# Crystals of four elements: calculated elastic constant C12 and minimum direct gap

The table below lists the calculated elastic constant C12 and minimum direct gap of 11 crystals of four elements. All values were obtained with PBEsol in the unnamed plane-wave code.

```
crystal	structure	C12 (GPa)	minimum direct gap (eV)
Sr6SiSN2	P4/mmm	21	0.2
CaCdBiF	P4/nmm	28	0.3
BeCd5Te4Se2	P3m1	36	0.3
Al2GaB3P6	P3m1	50	0.7
Al5GaAs3P3	P3m1	50	1.5
SrCu2SiS4	I-42m	78	1.3
SrHf2PbO6	P4/mmm	84	3.2
ZrTiSn2O6	R3m	119	2.2
Y2GaInO6	P-6m2	126	2.6
ZnCdSn2O6	R3	135	1.3
Al4GaB7N12	P3m1	169	2.7
```

The minimum direct gap ranges from 0.2 eV for Sr6SiSN2 up to 3.2 eV for SrHf2PbO6. There is a broad tendency for the elastic constant C12 to be higher in crystals whose minimum direct gap is larger. The trend does not hold for SrHf2PbO6 and ZnCdSn2O6. Although the minimum direct gap of SrHf2PbO6, 3.2 eV, is larger than that of ZnCdSn2O6, 1.3 eV, its elastic constant C12 is lower, at 84 GPa against 135 GPa.